**A look at sheets that contain arsenic through their mean nearest-neighbour distance and minimum direct gap**

For 9 sheets that contain arsenic, we calculated the mean nearest-neighbour distance and minimum direct gap with PBE+D3(BJ), using GPAW. The results are collected in the table that follows.

| crystal | mean nearest-neighbour distance (Å) | minimum direct gap (eV) |
|---|---|---|
| Bi4AsTe4Cl | 3.02 | 0.52 |
| Sb4AsTe4Br | 2.90 | 0.87 |
| SbAsTeSe2 | 2.77 | 0.91 |
| NaBiAsBr | 2.73 | 0.45 |
| Cd2AsI | 2.68 | 0.29 |
| AgBiAsCl | 2.68 | 0.75 |
| SiPbAs2 | 2.46 | 0.30 |
| Ti2AsPCl2 | 2.46 | 0.72 |
| MoAsF | 2.31 | 1.44 |

Among these crystals, no consistent link between the minimum direct gap and the mean nearest-neighbour distance stands out. Of all the crystals in the table, MoAsF has the largest minimum direct gap, at 1.44 eV, and Cd2AsI has the smallest, at 0.29 eV.